Crystals of four elements and their calculated transverse speed of sound, bulk modulus and volume per atom

For this part of the work we calculated the transverse speed of sound, bulk modulus and volume per atom of 7 crystals of four elements, using MACE-MPA-0 as implemented in MACE 0.3.16, and the results are collected in the table below.

```
crystal	transverse speed of sound (km/s)	bulk modulus (GPa)	volume per atom (Å³)
CoNiPtSi6 (I4mm)	2.4	159.95	14.2
Si5GeSnC5 (P3m1)	4.2	143.40	12.7
Si4Ge3Pb4C5 (Pm)	1.9	63.28	18.4
Co2PdRuSi8 (P2/m)	2.6	166.61	14.3
AlGaBP3 (P3m1)	3.5	91.54	17.7
VCrCN (P4/mmm)	4.8	282.33	8.4
Al3Ga3In2N8 (P-4)	4.2	171.18	12.2
```

In most cases, the crystals whose bulk modulus is higher are those whose volume per atom is smaller. Against this trend, Co2PdRuSi8 combines a higher bulk modulus than Si5GeSnC5 (166.61 GPa versus 143.40 GPa) with a volume per atom that is larger (14.3 Å³ versus 12.7 Å³). The highest bulk modulus in the table belongs to VCrCN (282.33 GPa), and the lowest to Si4Ge3Pb4C5 (63.28 GPa).